Table of distance to the site's neighbours, change in volume per atom and substitution energy for magnesium-doped crystals

The table lists the distance to the site's neighbours, change in volume per atom and substitution energy of 10 magnesium-doped crystals. All values were calculated with PET-OMat-S in UPET.

| crystal | crystal structure | defect | mean distance to neighbours (Å) | change in volume (%) | substitution energy (eV) |
|---|---|---|---|---|---|
| ZnCdO2 | P-4m2 | Mg-doped, cell of 32 atoms | 2.0082 | −2.059 | −3.23 |
| NbAu3Te4 | P-43m | Mg-doped, cell of 32 atoms | 2.7844 | 0.855 | −0.76 |
| AlGaB2N4 | Cm | Mg-doped, cell of 32 atoms | 1.9474 | 0.776 | 0.99 |
| CaCuP | P6_3/mmc | Mg-doped, cell of 24 atoms | 2.4358 | 2.604 | 0.72 |
| ZnCd2S3 | P3m1 | Mg-doped, cell of 24 atoms | 2.4584 | −1.086 | −1.59 |
| SiC | P6_3mc | Mg-doped, cell of 48 atoms | 2.1058 | 1.449 | 3.91 |
| AlAs | zinc blende | Mg-doped, cell of 32 atoms | 2.5950 | 1.107 | 0.51 |
| LiAl | I4_1/amd | Mg-doped, −0.75% biaxial strain in the (001) plane, cell of 32 atoms | 2.8038 | 1.426 | 0.84 |
| Ga2InN3 | P6_3mc | Mg-doped, cell of 36 atoms | 2.1118 | 0.680 | 0.12 |
| CdHg2Te3 | C2 | Mg-doped, cell of 24 atoms | 2.8046 | −2.192 | −1.18 |

Across these crystals, the distance to the site's neighbours and the substitution energy varied without any clear relation to each other. A close match in distance to the site's neighbours (2.1058 Å for Mg-doped SiC, 2.1118 Å for Mg-doped Ga2InN3) did not carry over to the substitution energy, which was 3.91 eV and 0.12 eV respectively. All defects were treated as neutral. Their energies refer to atoms exchanged with the pure elements.